## Young's modulus and elastic constant C11 in a set of crystals that contain lead

The table below gives the Young's modulus and elastic constant C11 of 19 crystals that contain lead, calculated with PET-OMAD-S in UPET.

<table>
<tr><th>crystal</th><th>Young's modulus (GPa)</th><th>C11 (GPa)</th></tr>
<tr><td>Sc3PbB (Pm-3m)</td><td>159</td><td>191.1</td></tr>
<tr><td>Pt3Pb (Cu3Au type)</td><td>130</td><td>233.6</td></tr>
<tr><td>PbTiO3 (P4mm)</td><td>108</td><td>228.7</td></tr>
<tr><td>CdPb3S4 (R-3m)</td><td>62</td><td>84.8</td></tr>
<tr><td>CdPb2S3 (P-3m1)</td><td>62</td><td>88.1</td></tr>
<tr><td>CdPb2SeS2 (P-3m1)</td><td>61</td><td>83.0</td></tr>
<tr><td>SnPbTeS (R3m)</td><td>58</td><td>75.6</td></tr>
<tr><td>GePbTeSe (R3m)</td><td>57</td><td>75.7</td></tr>
<tr><td>CdPb2Te2S (P-3m1)</td><td>53</td><td>74.5</td></tr>
<tr><td>SnPb4Te5 (I4/mmm)</td><td>53</td><td>69.4</td></tr>
<tr><td>GePb2C (R3m)</td><td>49</td><td>70.9</td></tr>
<tr><td>CdPb2Te3 (P-3m1)</td><td>45</td><td>63.7</td></tr>
<tr><td>HgRhPb4 (I422)</td><td>43</td><td>86.9</td></tr>
<tr><td>YZnPb (half-Heusler)</td><td>34</td><td>81.6</td></tr>
<tr><td>PbCl2 (fluorite)</td><td>31</td><td>69.8</td></tr>
<tr><td>Li2PbAsP (P4mm)</td><td>28</td><td>53.1</td></tr>
<tr><td>Pb4TeSe2S (P3m1)</td><td>27</td><td>52.4</td></tr>
<tr><td>CsPbI3 (cubic perovskite)</td><td>18</td><td>42.3</td></tr>
<tr><td>CaPb2Bi2 (P-3m1)</td><td>15</td><td>43.3</td></tr>
</table>

Crystals with a higher elastic constant C11 tend, on the whole, to have a higher Young's modulus as well. An exception is HgRhPb4 compared with SnPbTeS: although the elastic constant C11 of HgRhPb4 is higher (86.9 GPa against 75.6 GPa), its Young's modulus is lower (43 GPa against 58 GPa). Of the crystals listed, Pt3Pb has the highest elastic constant C11, at 233.6 GPa, and CsPbI3 the lowest elastic constant C11, at 42.3 GPa.